The table lists the mean nearest-neighbour distance and minimum direct gap of 9 films that contain caesium, all calculated with PBEsol in Quantum ESPRESSO.

```
crystal	crystal structure	film	mean nearest-neighbour distance (Å)	minimum direct gap (eV)
CsInTe3(010)	P2_1/c	19.9 Å	2.995	1.084
CsRbSnF6(11-20)	P3m1	6.2 Å	2.158	5.423
Cs2Se(001)	Pnma	21.4 Å	3.474	1.769
CsKBr2(11-20)	P-3m1	9.4 Å	3.225	4.064
CsKF2(110)	P4/mmm	8.6 Å	2.719	4.477
CsSrCl3(110)	Cmcm	4.1 Å	2.864	4.246
CsBr(110)	CsCl type	9.0 Å	3.637	3.885
CsKS(110)	half-Heusler	8.2 Å	3.238	1.778
CsRbTiF6(11-20)	P3m1	6.0 Å	2.072	5.030
```

Of all entries, CsRbSnF6(11-20) shows the largest minimum direct gap and CsInTe3(010) the smallest minimum direct gap. Crystals with a larger mean nearest-neighbour distance mostly have a smaller minimum direct gap. Compare CsBr(110) with CsInTe3(010): a larger mean nearest-neighbour distance for CsBr(110) (3.637 Å against 2.995 Å) comes with a larger minimum direct gap (3.885 eV against 1.084 eV).